Calculations with PBEsol in VASP 6.6.1 gave the density of states near the Fermi level, surface energy and work function of 13 films with (010) faces that contain carbon, which are listed in the table.

| crystal | crystal structure | film | DOS within 0.2 eV of the Fermi level (states/eV per atom) | surface energy (J/m²) | work function (eV) |
|---|---|---|---|---|---|
| HfTa2C3(010) | Immm | 4.5 Å | 0.407 | 2.1 | 3.275 |
| ZrTaC2(010) | C2/m | 8.0 Å | 0.359 | 3.5 | 3.666 |
| Si3Ge3PbC(010) | Cm | 7.7 Å | 0.275 | 0.8 | 3.881 |
| Sc3CoC4(010) | Immm | 10.7 Å | 0.525 | 2.6 | 3.946 |
| Hf2CN(010) | Pmmn | 6.8 Å | 0.210 | 1.9 | 2.908 |
| Nb2WCN2(010) | Amm2 | 5.9 Å | 0.522 | 3.1 | 4.224 |
| Ti5VC6(010) | C2/m | 9.0 Å | 0.429 | 3.9 | 3.727 |
| Ta3CN2(010) | Ama2 | 4.5 Å | 0.838 | 3.8 | 4.657 |
| Ti2VCN2(010) | Immm | 6.2 Å | 0.423 | 1.5 | 3.450 |
| W2C(010) | Pbcn | 6.0 Å | 0.648 | 3.6 | 4.472 |
| W6C5(010) | C2/m | 4.6 Å | 0.677 | 3.1 | 4.921 |
| MoCS(010) | Cmc2_1 | 10.1 Å | 0.314 | -0.1 | 4.664 |
| V2C(010) | Pbcn | 8.5 Å | 0.819 | 3.7 | 3.643 |

The highest surface energy in the table belonged to Ti5VC6(010) (3.9 J/m²), the lowest to MoCS(010) (-0.1 J/m²). Where the surface energy was higher, the density of states near the Fermi level was mostly higher too. Not every pair followed it. Ti5VC6(010) had a higher surface energy than W6C5(010) (3.9 J/m² against 3.1 J/m²), but a density of states near the Fermi level of 0.429 states/eV per atom, which was lower than the 0.677 states/eV per atom of W6C5(010).